Crystals that contain sulfur: elastic constant C11, mean nearest-neighbour distance and elastic constant C12

Below are 18 crystals that contain sulfur. For each, the table gives elastic constant C11, mean nearest-neighbour distance and elastic constant C12, calculated with MACE-MPA-0 in MACE.

```
crystal     structure  C11 (GPa)  mean nearest-neighbour distance (Å)  C12 (GPa)
HfS2O6           Pa-3       72.1                                 1.61         49
MoSO6          P4/mmm      363.4                                 1.71        173
YTiSO6           P312      257.0                                 1.83        101
GaCuS2       P6_3/mmc       90.3                                 2.21         43
ZrSO            P2_13      204.2                                 2.27        108
Zn2SO          P4/mmm      182.6                                 2.33         50
EuHfSO2        P4/mmm      275.5                                 2.33         93
AlAgS2          I-42d       77.2                                 2.36         55
Sc3CuSe2S3      P-62m       68.0                                 2.37         50
Cr4InCuS8       F-43m      123.5                                 2.40         61
Mg2ZnS3          P3m1       96.0                                 2.41         44
LiNbS3           R-3c      113.2                                 2.44         63
Zn6TeSe3S2       P3m1       88.6                                 2.44         43
LiY3Se2S3       P-62m       53.1                                 2.52         46
KNbS3             R3m       63.4                                 2.53         42
NaLaSO         P4/nmm      116.4                                 2.56         32
ZnHgTeS         P-4m2       68.0                                 2.57         21
LaS         rock salt      187.8                                 2.94         28
```

There is a tendency here. Crystals with a higher elastic constant C12 mostly show a smaller mean nearest-neighbour distance. Take LiNbS3 and GaCuS2. LiNbS3 has the higher elastic constant C12, 63 GPa against 43 GPa. But its mean nearest-neighbour distance is larger, 2.44 Å against 2.21 Å. Mean nearest-neighbour distance spans from 1.61 Å for HfS2O6 to 2.94 Å for LaS. So LaS has the largest mean nearest-neighbour distance and HfS2O6 the smallest mean nearest-neighbour distance.

Keep in mind one limit. These calculations cannot tell whether every crystal here can be made. Some of them exist only on paper.